## Density and volume per atom for a set of crystals of space group P4/mmm

For 9 crystals of space group P4/mmm, the density and volume per atom were calculated with PBE using the unnamed plane-wave code. The values are given below. No calculation is needed for the mean atomic mass, which is fixed by the formula of each crystal.

| crystal | mean atomic mass (u) | density (g/cm³) | volume per atom (Å³) |
|---|---|---|---|
| Si5Cl | 29 | 2.25 | 21.6 |
| SiC3 | 16 | 2.45 | 10.9 |
| CsBe | 71 | 2.78 | 42.5 |
| Y2MgC2 | 45 | 3.10 | 24.2 |
| BaGaSiCl | 68 | 3.34 | 33.6 |
| ScGaTeSe2 | 80 | 4.03 | 33.0 |
| SrBr3 | 82 | 4.60 | 29.5 |
| LaNb4O | 88 | 6.63 | 22.0 |
| MgW | 104 | 8.93 | 19.4 |

The lowest density is obtained for Si5Cl (2.25 g/cm³) and the highest density for MgW (8.93 g/cm³). A higher density mostly goes together with a higher mean atomic mass in this table. An exception is found for SiC3 and Si5Cl: SiC3 has the higher density of the two (2.45 g/cm³ against 2.25 g/cm³), yet its mean atomic mass is lower (16 u against 29 u). Although the atoms of Si5Cl are heavier than those of SiC3, Si5Cl has the lower density. The reason is the volume per atom, which is 21.6 Å³ for Si5Cl and 10.9 Å³ for SiC3, and density is mean atomic mass divided by that volume. When only the 3 crystals that contain silicon are considered, the mean density is 2.68 g/cm³. The rest average 5.01 g/cm³.